### Calculated effective electron mass, volume per atom and band gap of crystals that contain calcium

In the table, calculated values of the effective electron mass, volume per atom and band gap are given for 12 crystals that contain calcium. The calculations were performed with SIESTA at the optB88-vdW level. The mean atomic mass was determined from the formula of each crystal, not from the calculations.

```
crystal                    electron mass (mₑ)  volume per atom (Å³)  band gap (eV)  mean atomic mass (u)
CaZnBiF (P4/nmm)                          0.2                 20.96          0.309                    83
BaCa2Sn3O9 (P4/mmm)                       0.1                 13.98          0.497                    48
KCaCl3 (cubic perovskite)                 0.4                 30.49          4.779                    37
CaZnO2 (I4_1/amd)                         0.3                 11.96          2.482                    34
CaMgBiF (P4/nmm)                          0.7                 22.52          0.829                    73
CaMgCd2Cl8 (P2/m)                         0.5                 24.99          3.740                    48
CaO2 (I4/mmm)                             1.5                 12.35          2.587                    24
CaZnO2 (P-4m2)                            0.3                 13.30          1.318                    34
Ca2RuH6 (Fm-3m)                           0.7                 10.31          2.468                    21
CaCl2 (fluorite)                          0.9                 25.03          5.097                    37
Ca3Ti2SnO9 (P4/mmm)                       0.6                 12.31          1.880                    32
CaSO4 (Cmcm)                              0.5                 12.84          5.731                    23
```

Crystals with a larger volume per atom tend to have a higher mean atomic mass as well. Not every pair fits. For KCaCl3 the volume per atom is 30.49 Å³ and the mean atomic mass is 37 u. For CaZnBiF they are 20.96 Å³ and 83 u. The mean atomic mass of KCaCl3 is lower, although its volume per atom is larger. The extremes of the volume per atom are given by KCaCl3 with 30.49 Å³ at the upper end and by Ca2RuH6 with 10.31 Å³ at the lower end. For the 3 entries that contain chlorine, the volume per atom averages 26.84 Å³. The remaining entries average 14.50 Å³.